For 11 point defects in crystals that contain palladium, I calculated density of states near the Fermi level and defect formation energy with PBE in GPAW, and the table collects them.

| crystal | crystal structure | defect | DOS within 0.4 eV of the Fermi level (states/eV per atom) | defect formation energy (eV) |
|---|---|---|---|---|
| Be5Pd | Imm2 | C interstitial, −0.5% biaxial strain in the (110) plane, cell of 37 atoms | 0.143 | 3.4 |
| NbPd2MoSi2 | Pmn2_1 | Si-on-Nb antisite, cell of 24 atoms | 0.616 | 2.4 |
| PdAs2 | Pa-3 | Pd vacancy, cell of 23 atoms | 0.441 | 2.3 |
| HfPd2 | I4/mmm | Pd vacancy, +2.4% biaxial strain in the (001) plane, cell of 26 atoms | 0.559 | 2.1 |
| Li4Ga2PdPt | R3m | Ga vacancy (8-fold site), cell of 31 atoms | 0.353 | 1.7 |
| NiPdGe | P4/nmm | Pd vacancy, cell of 23 atoms | 0.266 | 1.4 |
| ZnPd2 | Pnma | Pd vacancy (site 1 of 2), cell of 23 atoms | 0.369 | 1.3 |
| PdPt3Si4 | Pm | Si vacancy (site 1 of 4), cell of 31 atoms | 0.240 | 0.7 |
| PdSe2 | Pa-3 | Se vacancy, cell of 23 atoms | 0.608 | 0.6 |
| V2FePd | P4/mmm | V-on-Fe antisite, cell of 32 atoms | 1.140 | 0.6 |
| PdPtGe | Pm | Pt vacancy (site 2 of 3), cell of 26 atoms | 0.251 | 0.4 |

Of all entries, the C interstitial in Be5Pd shows the highest defect formation energy, 3.4 eV, and the Pt vacancy in PdPtGe the lowest, 0.4 eV. No clear trend links density of states near the Fermi level to defect formation energy in this set. With density of states near the Fermi level values of 0.616 states/eV per atom and 0.608 states/eV per atom, the Si-on-Nb antisite in NbPd2MoSi2 and the Se vacancy in PdSe2 are nearly matched, whereas their defect formation energy comes out at 2.4 eV and 0.6 eV. Mean defect formation energy: 0.9 eV for the 3 crystals that contain platinum, 1.8 eV for all the others. Each defect is neutral, and the energies assume atoms are exchanged with the pure elements.